Table of density and mean nearest-neighbour distance: crystals that contain tin

For this table we calculated the density and mean nearest-neighbour distance of 11 crystals that contain tin, using WC as implemented in Quantum ESPRESSO. Keep in mind that the mean atomic mass comes from the chemical formula, not from the calculations.

| crystal | density (g/cm³) | mean atomic mass (u) | mean nearest-neighbour distance (Å) |
|---|---|---|---|
| SnO2 (P3_121) | 5.0 | 50.2 | 1.9595 |
| Sc3SnC (Pm-3m) | 4.9 | 53.1 | 2.4285 |
| TiSnPb2O6 (P4mm) | 8.6 | 67.7 | 2.0801 |
| ZrFe2Sn (Heusler) | 9.1 | 80.4 | 2.6695 |
| SiGe4Sn3 (P-43m) | 5.3 | 84.3 | 2.5146 |
| ScGe4Sn3 (Pm-3m) | 6.3 | 86.5 | 2.8355 |
| GeSn (P-6m2) | 5.6 | 95.7 | 2.6097 |
| YSn3 (Cu3Au type) | 7.3 | 111.3 | 3.2903 |
| PtSn2 (fluorite) | 10.6 | 144.2 | 2.8058 |
| PtSn (NiAs type) | 12.9 | 156.9 | 2.7398 |
| SnPb (CsCl type) | 9.6 | 163.0 | 3.3153 |

- There is a general trend in the table for the mean atomic mass to be higher where the density is higher.
- One exception is TiSnPb2O6. Its density is higher than that of GeSn (8.6 g/cm³ against 5.6 g/cm³), yet its mean atomic mass is lower (67.7 u against 95.7 u).
- The density of GeSn is lower than that of TiSnPb2O6 even though its atoms are heavier. The reason is the volume per atom, which is 28.42 Å³ for GeSn and 13.08 Å³ for TiSnPb2O6.